Listed below are the Fermi velocity and density of states near the Fermi level of 14 crystals of two elements, as calculated with r2SCAN in Quantum ESPRESSO.

| crystal | structure | mean Fermi velocity (×10⁵ m/s) | DOS within 0.2 eV of the Fermi level (states/eV per atom) |
|---|---|---|---|
| BP | NiAs type | 11.25 | 0.25 |
| BP | WC type | 15.49 | 0.27 |
| MgSi | Cmcm | 7.47 | 0.33 |
| BP | rock salt | 11.94 | 0.35 |
| CaSi | Cmcm | 3.66 | 0.37 |
| HgS | rock salt | 5.41 | 0.45 |
| ScSi | Cmcm | 4.70 | 0.47 |
| CaAg | Cmcm | 6.00 | 0.55 |
| LaAu | Cmcm | 5.02 | 0.62 |
| V2H | C222 | 3.56 | 0.63 |
| WN | wurtzite | 3.95 | 0.68 |
| LaPt | Cmcm | 5.77 | 0.70 |
| LaPd | Cmcm | 5.36 | 0.71 |
| V2Cl | C222 | 2.48 | 0.93 |

In most cases, the crystal with the higher density of states near the Fermi level has the lower Fermi velocity. LaPt and CaSi go against this tendency. With a density of states near the Fermi level of 0.70 states/eV per atom, LaPt is above CaSi (0.37 states/eV per atom), while the Fermi velocity of LaPt, 5.77 ×10⁵ m/s, is higher than that of CaSi, 3.66 ×10⁵ m/s.

The tendency also breaks down for LaPd and V2H. Although LaPd has a higher density of states near the Fermi level than V2H, 0.71 states/eV per atom versus 0.63 states/eV per atom, its Fermi velocity of 5.36 ×10⁵ m/s is higher than the 3.56 ×10⁵ m/s of V2H. Averaged over the 3 crystals that contain boron, the density of states near the Fermi level is 0.29 states/eV per atom. For the remaining crystals the mean is 0.59 states/eV per atom.